# Density of states near the Fermi level and formation energy for a set of crystals that contain germanium

The following values of the density of states near the Fermi level and formation energy refer to 13 crystals that contain germanium and were obtained from PBEsol calculations performed with GPAW. No calculation enters the mean atomic mass, which is determined by the formula of each crystal. It should be kept in mind that calculations of this type say nothing about whether all of these crystals can be made. Some exist only on paper.

```
crystal      structure  DOS within 0.2 eV of the Fermi level (states/eV per atom)  mean atomic mass (u)  formation energy (eV/atom)
MnFe2CoGe2        P3m1                                                       0.62                 61.80                      -0.185
IrRuSiGe        Pmn2_1                                                       0.32                 98.50                      -0.494
Pt2SiGe         P4/mmm                                                       0.48                122.72                      -0.283
GeSn2C          P6_3mc                                                       0.22                 80.52                       0.650
ZrHfSiGe          Pmm2                                                       0.41                 92.61                      -0.596
W3Si5Ge             Cm                                                       0.10                 84.95                      -0.362
Cr2GeC        P6_3/mmc                                                       0.94                 47.16                      -0.163
NiPdGe            Amm2                                                       0.26                 79.25                      -0.442
CoNiSiGe        Pmn2_1                                                       0.34                 54.59                      -0.470
Hf2SiGe3            C2                                                       0.32                100.49                      -0.552
Cd3Pt3Ge2         Pmm2                                                       0.35                133.47                      -0.120
ZrHf3Si2Ge2       Pmm2                                                       0.42                103.52                      -0.562
TaWSi3Ge            Cm                                                       0.24                 86.95                      -0.392
```

With 0.94 states/eV per atom, Cr2GeC shows the highest density of states near the Fermi level of the set, while W3Si5Ge, with 0.10 states/eV per atom, shows the lowest. No consistent relation between the density of states near the Fermi level and the formation energy can be seen in these data.